Values of effective electron mass, volume per atom, minimum direct gap and effective hole mass for crystals that contain gallium

Calculated effective electron mass, volume per atom, minimum direct gap and effective hole mass are given here for 15 crystals that contain gallium. The method is PBEsol, and the program is VASP.

```
crystal          structure  electron mass (mₑ)  volume per atom (Å³)  minimum direct gap (eV)  hole mass (mₑ)
Al2Ga2SiO8              Cm                0.36                 10.07                     3.38             3.6
Sc2AlGaN4           P4/mmm                0.29                 10.21                     0.68             0.3
Al5Ga2N7               R3m                0.40                 10.74                     2.96             0.7
YSc2Ga3N6               Pm                0.34                 10.90                     1.16             0.6
GaAlN2              Pca2_1                0.25                 10.91                     2.99             0.6
Mg4Ga2O7          P6_3/mmc                0.29                 11.24                     2.72             2.6
Sc2GaIn2N5              Cm                0.20                 11.43                     1.90             0.5
AlGa5In2N8              Cm                0.14                 12.19                     1.15             0.4
GaP            zinc blende                0.32                 20.09                     1.82             0.2
Ga5As2P3                C2                0.08                 21.06                     1.25             0.2
AlGa3TlP5              R3m                0.09                 21.44                     0.58             0.2
GaTlS2              I4/mcm                0.31                 22.87                     0.49             0.6
Al3GaIn2As3P3           Cm                0.10                 23.18                     1.26             0.2
Ga5SbAs3P               Cm                0.03                 23.20                     0.32             0.1
AlGaSbAs               R3m                0.08                 25.72                     0.38             0.1
```

- Of the crystals in the table, AlGaSbAs has the largest volume per atom, at 25.72 Å³. The smallest volume per atom belongs to Al2Ga2SiO8, at 10.07 Å³.
- Where the volume per atom is larger, the effective hole mass is usually smaller.
- The tendency fails for Mg4Ga2O7 and Sc2AlGaN4. The volume per atom is 11.24 Å³ for Mg4Ga2O7 and 10.21 Å³ for Sc2AlGaN4. The effective hole mass is 2.6 mₑ for Mg4Ga2O7 and 0.3 mₑ for Sc2AlGaN4, so that of Mg4Ga2O7 is larger.
- In the table, 4 crystals contain arsenic. Their mean volume per atom is 23.29 Å³, against 13.83 Å³ for the rest.
- For Mg4Ga2O7 the volume per atom is 11.24 Å³, close to the 11.43 Å³ of Sc2GaIn2N5. The effective hole mass of Mg4Ga2O7, 2.6 mₑ, differs clearly from the 0.5 mₑ of Sc2GaIn2N5.

Not every crystal listed here is known to be makeable. Some exist only as calculated structures.